I ran G0W0@PBEsol calculations in VASP for 8 crystals of two elements, and the table below gives the minimum direct gaps that came out of them. The geometries come from an earlier relaxation with r2SCAN+rVV10, not from these calculations. The column with the mean atomic mass needs no calculation, as it is fixed by the formula.

```
crystal  structure  minimum direct gap (eV)  mean atomic mass (u)
WTe2      P6_3/mmc                     1.28                 146.3
MoTe2     P6_3/mmc                     1.23                 117.0
WSe2      P6_3/mmc                     1.93                 113.9
Te2C          Pa-3                     2.35                  89.1
WS2       P6_3/mmc                     2.28                  82.7
GaN          P-6m2                     2.91                  41.9
AlN          P-6m2                     3.08                  20.5
BN        P6_3/mmc                     5.14                  12.4
```

The minimum direct gap and the mean atomic mass broadly run against each other here, so that a larger minimum direct gap usually comes with a lower mean atomic mass. WTe2 and MoTe2 go against the trend. With a minimum direct gap of 1.28 eV, WTe2 lies above MoTe2 at 1.23 eV, while its mean atomic mass is higher, at 146.3 u against 117.0 u. The mean minimum direct gap is 3.71 eV for the 3 crystals that contain nitrogen and 1.81 eV for all the others. The largest minimum direct gap belongs to BN and the smallest minimum direct gap belongs to MoTe2, with values of 5.14 eV and 1.23 eV. With each step down the group for the one element that changes, the minimum direct gap decreases, as the series WS2 2.28 eV, WSe2 1.93 eV, WTe2 1.28 eV shows.